This table collects calculated volume per atom and density for 13 crystals of two elements, obtained with PET-OMat-S in UPET. The mean atomic mass follows from the chemical formula alone.

| crystal | volume per atom (Å³) | density (g/cm³) | mean atomic mass (u) |
|---|---|---|---|
| Mg3As2 (P4_2/nmc) | 24.3 | 3.0 | 45 |
| CoNi6 (C2/m) | 10.8 | 9.1 | 59 |
| Li2Al (Cmcm) | 16.3 | 1.4 | 14 |
| Ti3Mo4 (C2/m) | 15.9 | 7.9 | 75 |
| NbO2 (I4_1/amd) | 12.4 | 5.6 | 42 |
| AlMo3 (Immm) | 15.5 | 8.4 | 79 |
| Nb2S5 (C2) | 26.7 | 3.1 | 49 |
| Ta4W3 (R3m) | 17.8 | 17.0 | 182 |
| AuW (CsCl type) | 16.8 | 18.8 | 190 |
| In2O3 (Ia-3) | 13.6 | 6.8 | 56 |
| Zn3Ni (P4/mmm) | 13.4 | 7.9 | 64 |
| ZnAl2 (CdI2 type) | 16.1 | 4.1 | 40 |
| PtRu5 (P-6m2) | 14.1 | 13.8 | 117 |

In this set, the volume per atom does not follow the density in any clear way. The density equals the mean atomic mass divided by the volume per atom. With the mass in u and the volume in Å³, multiplying by 1.6605 gives the density in g/cm³. Among these crystals, the volume per atom is largest for Nb2S5 (26.7 Å³) and smallest for CoNi6 (10.8 Å³).